The minimum direct gap and effective hole mass listed here for 6 crystals of four elements are calculated values. We obtained them with vdW-DF-C09 in SIESTA. The crystal structures were relaxed beforehand with a different method, PBE+D3(BJ). The mean atomic mass in the table is not a result of the calculations. It follows directly from the formula.

| crystal | structure | minimum direct gap (eV) | mean atomic mass (u) | hole mass (mₑ) |
|---|---|---|---|---|
| WMoSe2S2 | P3m1 | 1.49 | 83.64 | 0.8 |
| CaCdH2F2 | Cmmm | 3.53 | 32.08 | 2.0 |
| BeCdH2F2 | Cmmm | 3.20 | 26.91 | 1.1 |
| WMoSe3S | P3m1 | 1.32 | 91.46 | 0.9 |
| GeSn3Se4S4 | P3m1 | 0.58 | 72.74 | 0.7 |
| WMo3SeS7 | P3m1 | 1.28 | 64.59 | 0.9 |

Across the table, a larger minimum direct gap tends to go with a larger effective hole mass. Compare WMoSe2S2 with WMo3SeS7. Although WMoSe2S2 has the larger minimum direct gap (1.49 eV, against 1.28 eV), its effective hole mass of 0.8 mₑ is smaller than the 0.9 mₑ of WMo3SeS7. On average, the minimum direct gap is 1.36 eV for the 3 crystals that contain molybdenum, and 2.44 eV for the rest.